## Volume per atom, density, band gap and formation energy across crystals of four elements

I ran PBE+D3 calculations in CP2K for 17 crystals of four elements. The table gives their volume per atom, density, band gap and formation energy.

| crystal | volume per atom (Å³) | density (g/cm³) | band gap (eV) | formation energy (eV/atom) |
|---|---|---|---|---|
| Zn2CdSnO4 (P4mm) | 15.11 | 5.8 | 0.0 | -0.95 |
| Al2In4Sb3P3 (P3m1) | 28.83 | 4.7 | 0.0 | -0.20 |
| Li4Te6CO (P-62m) | 23.04 | 4.9 | 0.0 | -0.23 |
| Si2Ge3Pb2C (Pm) | 23.50 | 6.2 | 0.0 | 0.42 |
| Na4Te6CO (P-62m) | 29.00 | 4.2 | 0.0 | -0.16 |
| Sn3TeSeS4 (P3m1) | 25.35 | 5.0 | 0.0 | -0.33 |
| AlGaInSb3 (P3m1) | 31.77 | 5.0 | 0.0 | -0.12 |
| Hg4Te2SeS (Aem2) | 31.45 | 7.7 | 0.0 | -0.13 |
| AlIn3SbN3 (R3m) | 18.47 | 6.0 | 0.0 | 0.05 |
| Au2HgSiTe4 (I-42m) | 30.84 | 7.6 | 0.0 | 0.00 |
| LiGaSeS (Cm) | 21.37 | 3.6 | 0.2 | -0.96 |
| NaTlSb2S4 (C2/m) | 24.86 | 5.0 | 0.4 | -0.61 |
| AlGaInAs3 (Cm) | 25.08 | 4.8 | 0.4 | -0.36 |
| Ba2Ga2HgO6 (R-3m) | 17.83 | 6.0 | 0.7 | -1.75 |
| BiSbSe2Br2 (P2_1/m) | 30.58 | 5.9 | 1.2 | -0.60 |
| BiSbSe2Cl2 (P2_1/m) | 28.44 | 5.4 | 1.4 | -0.63 |
| CsRb3Br2Cl2 (I4/mmm) | 43.16 | 3.0 | 4.4 | -2.05 |

The volume per atom ranges from 15.11 Å³ for Zn2CdSnO4 to 43.16 Å³ for CsRb3Br2Cl2. In this set, the volume per atom doesn't follow the formation energy in any clear direction. The mean volume per atom is 21.24 Å³ for the 4 crystals that contain oxygen. It is 27.98 Å³ for all others.